## Tabulated minimum direct gap, electron affinity and ionisation energy for films that contain silver

The minimum direct gap, electron affinity and ionisation energy of 6 films that contain silver were calculated with revTPSS by means of VASP 6.6.1. The values are reported in the table below. Prior to these calculations, the structures had been relaxed with r2SCAN.

<table>
<tr><th>crystal</th><th>crystal structure</th><th>film</th><th>minimum direct gap (eV)</th><th>electron affinity (eV)</th><th>ionisation energy (eV)</th></tr>
<tr><td>CsAgCl2(001)</td><td>Cmcm</td><td>11.1 Å</td><td>2.9</td><td>2.5</td><td>5.4</td></tr>
<tr><td>AgHF2(11-20)</td><td>R-3m</td><td>9.2 Å</td><td>1.9</td><td>3.7</td><td>5.7</td></tr>
<tr><td>Ag4WO4(001)</td><td>I4/mmm</td><td>9.7 Å</td><td>1.4</td><td>3.8</td><td>5.2</td></tr>
<tr><td>LiAgCl2(10-10)</td><td>R-3m</td><td>8.6 Å</td><td>2.1</td><td>3.8</td><td>5.9</td></tr>
<tr><td>AgInTe2(110)</td><td>I-42d</td><td>9.1 Å</td><td>1.2</td><td>4.0</td><td>5.2</td></tr>
<tr><td>Ag2O(111)</td><td>Pn-3m</td><td>11.1 Å</td><td>0.4</td><td>4.5</td><td>4.9</td></tr>
</table>

The electron affinity and the minimum direct gap are broadly related in the opposite sense, a larger electron affinity usually going with a smaller minimum direct gap. Comparison of LiAgCl2(10-10) with AgHF2(11-20) shows a departure from this pattern. The electron affinity of LiAgCl2(10-10) is larger (3.8 eV compared with 3.7 eV), whereas its minimum direct gap is larger (2.1 eV compared with 1.9 eV). The minimum direct gap ranges from 0.4 eV for Ag2O(111) to 2.9 eV for CsAgCl2(001).